This table gathers the maximum atomic spin moment and maximum gap near the Fermi level of 8 point defects in crystals that contain molybdenum, all computed at the PBEsol level with VASP 6.6.1.

| crystal | crystal structure | defect | max. spin moment of an atom (μB) | max. gap near the Fermi level (eV) |
|---|---|---|---|---|
| Sr2NiMoO6 | I4/m | In-doped, cell of 40 atoms | 1.43 | 0.46 |
| MoO3 | – | 4.17% P, sheet | 0.33 | 0.65 |
| WMoSe4 | – | Mo vacancy, sheet, cell of 35 atoms | 0.21 | 0.80 |
| MoPO5 | P4/n | Mo vacancy, cell of 27 atoms | 1.33 | 0.91 |
| MoSeS | – | N-doped, sheet, cell of 36 atoms | 0.18 | 0.91 |
| MoS2 | – | 4.17% P, sheet | 0.16 | 1.55 |
| AgMo2BiO8 | I-4 | Pb-doped, cell of 48 atoms | 0.13 | 1.95 |
| CaCdMo2O8 | I-4 | Ta-doped, cell of 24 atoms | 0.11 | 2.51 |

The table points to an inverse tendency: the maximum atomic spin moment mostly declines as the maximum gap near the Fermi level grows. The tendency does not hold everywhere. For the Mo vacancy in MoPO5, the maximum gap near the Fermi level is 0.91 eV, above the 0.80 eV of the Mo vacancy in WMoSe4, but the maximum atomic spin moment of the Mo vacancy in MoPO5, 1.33 μB, is larger than that of the Mo vacancy in WMoSe4, 0.21 μB. The largest maximum gap near the Fermi level in the table belongs to Ta-doped CaCdMo2O8 (2.51 eV), the smallest to In-doped Sr2NiMoO6 (0.46 eV).